Crystals of space group P4/mmm that contain fluorine: computed formation energy, band gap and volume per atom

The formation energy, band gap and volume per atom of 10 crystals of space group P4/mmm that contain fluorine, calculated at the PBE level with SIESTA, are listed in the table.

```
crystal    formation energy (eV/atom)  band gap (eV)  volume per atom (Å³)
W2F5                            -1.34          0.000                 18.45
K2ReCl2F4                       -1.79          0.000                 21.62
Na2CuBiF6                       -2.13          0.000                 18.38
NbO2F                           -2.78          0.830                 15.55
TaNbO4F2                        -2.86          1.078                 15.51
TaO2F                           -2.95          1.401                 15.47
LaH2F                           -1.53          2.107                 24.90
YH2F                            -1.62          2.557                 19.78
CaMgF4                          -3.77          6.087                 12.30
K2AlF5                          -3.35          6.408                 16.68
```

In most cases, the volume per atom is larger where the formation energy is higher. An exception is provided by W2F5 and K2ReCl2F4: W2F5 has the higher formation energy (-1.34 eV/atom against -1.79 eV/atom), yet its volume per atom is smaller (18.45 Å³ against 21.62 Å³). A similar exception is presented by TaNbO4F2 and K2AlF5. For TaNbO4F2, a higher formation energy was calculated (-2.86 eV/atom, compared with -3.35 eV/atom for K2AlF5), but the volume per atom obtained for TaNbO4F2 (15.51 Å³) is smaller than that of K2AlF5, which amounts to 16.68 Å³. A mean volume per atom of 15.51 Å³ is found for the 3 crystals that contain oxygen, and of 18.87 Å³ for the others.